### Ionisation energy, electron affinity, surface energy and band gap: results for films with (100) faces

For 9 films with (100) faces, we calculated ionisation energy, electron affinity, surface energy and band gap with PBE in ABINIT 10.8.3. The results are in the table.

| crystal | crystal structure | film | ionisation energy (eV) | electron affinity (eV) | surface energy (J/m²) | band gap (eV) |
|---|---|---|---|---|---|---|
| HfTiO4(100) | P2_1 | 9.9 Å | 7.3 | 4.86 | 1.23 | 2.419 |
| In3SbP2(100) | Imm2 | 8.7 Å | 5.0 | 3.94 | 0.44 | 1.046 |
| CsClO3(100) | Pmn2_1 | 6.6 Å | 6.3 | 1.11 | 0.12 | 5.190 |
| Li4AgCl5(100) | I4/mmm | 5.6 Å | 4.8 | 3.40 | 0.32 | 1.383 |
| Pb5Te2Se3(100) | C2/m | 12.9 Å | 4.7 | 4.03 | 0.33 | 0.650 |
| AlGa4P5(100) | I-4m2 | 5.8 Å | 5.5 | 4.96 | 0.83 | 0.509 |
| SiO2(100) | rutile | 8.5 Å | 8.6 | 4.08 | 0.98 | 4.545 |
| AlB2N3(100) | I-4m2 | 8.2 Å | 5.4 | 3.89 | 1.96 | 1.533 |
| LiAgF2(100) | Pmn2_1 | 4.7 Å | 5.9 | 4.17 | 0.30 | 1.734 |

The band gap and the ionisation energy mostly go together: a larger band gap usually means a higher ionisation energy. Li4AgCl5(100) is an exception. Its band gap is larger than that of AlGa4P5(100) (1.383 eV against 0.509 eV), but its ionisation energy is lower (4.8 eV against 5.5 eV). Of all crystals here, CsClO3(100) has the largest band gap (5.190 eV) and AlGa4P5(100) the smallest band gap (0.509 eV).